The density, volume per atom and band gap listed here for 18 crystals of space group I-4 that contain tellurium are calculated values. We obtained them with PBEsol in GPAW 26.7.0. Keep in mind that the mean atomic mass is fixed by the formula alone and is not a calculated result.

| crystal | density (g/cm³) | volume per atom (Å³) | mean atomic mass (u) | band gap (eV) |
|---|---|---|---|---|
| Ca2WTeO8 | 5.6 | 12.83 | 43 | 2.9 |
| WPb2TeO8 | 8.0 | 14.82 | 71 | 2.3 |
| LiAl2AgTe4 | 4.8 | 29.63 | 85 | 1.8 |
| Cd4TeSeS2 | 5.4 | 27.53 | 90 | 0.7 |
| ZnCu2SiTe4 | 5.8 | 25.94 | 91 | 0.4 |
| Al2CuAgTe4 | 5.4 | 28.29 | 92 | 1.1 |
| Mg4HgTe5 | 4.6 | 33.54 | 94 | 1.7 |
| MgCu2SnTe4 | 5.5 | 29.23 | 98 | 0.0 |
| Al2InAgTe4 | 5.6 | 29.24 | 98 | 0.0 |
| GaAg2BTe4 | 6.3 | 26.50 | 101 | 0.8 |
| GaInCu2Te4 | 6.1 | 28.11 | 103 | 0.2 |
| MgZnCd2Te4 | 5.3 | 32.12 | 103 | 1.2 |
| MgIn2Te4 | 5.3 | 34.23 | 109 | 1.1 |
| Cu2HgSnTe4 | 6.8 | 29.42 | 120 | 0.0 |
| GaInHgTe4 | 6.5 | 32.50 | 128 | 0.6 |
| In2HgTe4 | 6.5 | 34.23 | 134 | 0.5 |
| CdHgSnTe4 | 6.7 | 33.60 | 135 | 0.1 |
| AlHgBiTe4 | 6.6 | 34.12 | 135 | 0.2 |

- Mg4HgTe5 (33.54 Å³) and AlHgBiTe4 (34.12 Å³) are close in volume per atom, but their mean atomic masses differ clearly, at 94 u and 135 u.
- As a rule, the mean atomic mass is higher where the volume per atom is larger. This is a tendency, not a strict law.
- LiAl2AgTe4 and GaAg2BTe4 are an example where the tendency fails: the volume per atom of LiAl2AgTe4 is larger (29.63 Å³ against 26.50 Å³), and still its mean atomic mass, 85 u, is lower than the 101 u found for GaAg2BTe4.
- Averaging the volume per atom over the 6 crystals that contain mercury gives 32.90 Å³. The same average over the other crystals gives 26.54 Å³.

Expect the PBEsol band gaps to be smaller than measured ones in most cases.